# Table of basal-plane Drude plasma energy, density of states near the Fermi level and basal-plane product of resistivity and mean free path for crystals of space group P4/mmm that contain copper

We calculated the basal-plane Drude plasma energy, density of states near the Fermi level and basal-plane product of resistivity and mean free path of 6 crystals of space group P4/mmm that contain copper with r2SCAN in VASP. The table reports the results. The mean atomic mass in the table comes from the chemical formula, not from the calculations.

```
crystal  mean atomic mass (u)  basal-plane Drude plasma energy (eV)  DOS within 0.2 eV of the Fermi level (states/eV per atom)  basal-plane product of resistivity and mean free path (×10⁻¹⁶ Ω m²)
CuMo                    79.75                                   8.7                                                      0.674                                                                  4.9
Zn2CuAg                 75.54                                   9.3                                                      0.234                                                                  7.8
Zn2CdCu                 76.68                                   8.6                                                      0.184                                                                 10.4
La2CuAu                134.58                                   5.3                                                      0.822                                                                 11.1
In2CuIr                121.35                                   4.9                                                      0.507                                                                 12.1
Al2CuIr                 77.43                                   5.1                                                      0.252                                                                 17.4
```

Among these crystals, Al2CuIr reaches the largest basal-plane product of resistivity and mean free path. The crystal with the smallest basal-plane product of resistivity and mean free path is CuMo. As a rule, a higher basal-plane Drude plasma energy goes with a smaller basal-plane product of resistivity and mean free path, though the rule need not hold for every pair. Zn2CuAg and CuMo form an exception. The basal-plane Drude plasma energy of Zn2CuAg (9.3 eV) is higher than that of CuMo (8.7 eV). Even so, the basal-plane product of resistivity and mean free path of Zn2CuAg (7.8 ×10⁻¹⁶ Ω m²) is larger than that of CuMo (4.9 ×10⁻¹⁶ Ω m²). CuMo and Zn2CdCu match closely in basal-plane Drude plasma energy, at 8.7 eV and 8.6 eV respectively. Their basal-plane products of resistivity and mean free path, 4.9 ×10⁻¹⁶ Ω m² and 10.4 ×10⁻¹⁶ Ω m², do not.